### Calculated substitution energy and change in volume per atom of point defects in crystals that contain selenium

For 15 point defects in crystals that contain selenium we compute the substitution energy and change in volume per atom with rev-vdW-DF2 in VASP 6.6.1. The table gives the values.

```
crystal     crystal structure                      defect  substitution energy (eV)  change in volume (%)
NbRhTe2Se2                 Pm  Sb-doped, cell of 24 atoms                       1.2                 −0.24
WMo3Te4Se4               P3m1  Br-doped, cell of 48 atoms                       0.2                 −0.59
GaInSe2                  P3m1  Br-doped, cell of 32 atoms                       0.3                  0.36
GaInSeS                   R3m  Cl-doped, cell of 32 atoms                       0.6                  0.58
TaPtSe4                 P-3m1   P-doped, cell of 24 atoms                       0.6                 −2.40
Mo2TeSe3                P-6m2  Br-doped, cell of 36 atoms                       0.0                 −0.95
WMoSe2S2                P-6m2   V-doped, cell of 24 atoms                      −0.3                 −1.15
MoSnSe4                 P-6m2  Sb-doped, cell of 24 atoms                       0.2                  0.64
TaWSe4                  P-3m1  Cl-doped, cell of 36 atoms                      −1.0                 −0.51
Sb2Se3                   Pnma   I-doped, cell of 40 atoms                       0.1                  1.81
NbSe2                P6_3/mmc   S-doped, cell of 24 atoms                      −0.6                 −0.72
WTeSe                   P-6m2  Sc-doped, cell of 24 atoms                      −1.2                  1.74
TaMoSeS3                 P3m1  Bi-doped, cell of 24 atoms                       2.4                  2.50
MoTeSe                 P6_3mc   P-doped, cell of 24 atoms                       0.4                 −2.05
NbMoSe4                 P-6m2   S-doped, cell of 24 atoms                      −0.6                 −0.75
```

Comparing the substitution energy with the change in volume per atom, we see no consistent pattern. The substitution energy spans from −1.2 eV for Sc-doped WTeSe to 2.4 eV for Bi-doped TaMoSeS3. The protocol considers neutral defects only and references their energies to the pure elements for the exchanged atoms.